Calculated values: density and mean nearest-neighbour distance of crystals of space group R-3m that contain oxygen

For 10 crystals of space group R-3m that contain oxygen I calculated density and mean nearest-neighbour distance with SevenNet-0. The runs were done in SevenNet, and the results are in the table. Mean atomic mass is fixed by composition and is listed for reference, not as a result.

```
crystal     density (g/cm³)  mean nearest-neighbour distance (Å)  mean atomic mass (u)
Sr3As2O8               4.75                                1.894                    42
Zn2Al3InO8             5.07                                1.967                    32
LaAgO2                 5.84                                2.166                    70
GaCuO2                 6.05                                1.904                    41
AlAgO2                 6.07                                1.988                    42
Zr4C3O                 6.69                                2.291                    52
InAgO2                 6.85                                2.135                    64
GaAgO2                 6.93                                2.050                    52
YAuO2                  7.73                                2.111                    79
TlAgO2                 8.36                                2.157                    86
```

- Mean nearest-neighbour distance tends to follow mean atomic mass: the entries with a higher mean atomic mass mostly show a larger mean nearest-neighbour distance.
- The tendency breaks for YAuO2 and Zr4C3O. Although the mean atomic mass of YAuO2 (79 u) is higher than that of Zr4C3O (52 u), the mean nearest-neighbour distance of YAuO2 (2.111 Å) is smaller than that of Zr4C3O (2.291 Å).
- A further exception is Sr3As2O8 against Zn2Al3InO8. Sr3As2O8 has 42 u for mean atomic mass and Zn2Al3InO8 has 32 u, so Sr3As2O8 has the higher mean atomic mass, while the mean nearest-neighbour distance of Sr3As2O8 (1.894 Å) is smaller than that of Zn2Al3InO8 (1.967 Å).
- The largest mean nearest-neighbour distance in the table belongs to Zr4C3O (2.291 Å), the smallest to Sr3As2O8 (1.894 Å).
- In the series AlAgO2 1.988 Å, GaAgO2 2.050 Å, InAgO2 2.135 Å, TlAgO2 2.157 Å, only one element changes, down a group, and mean nearest-neighbour distance increases each time.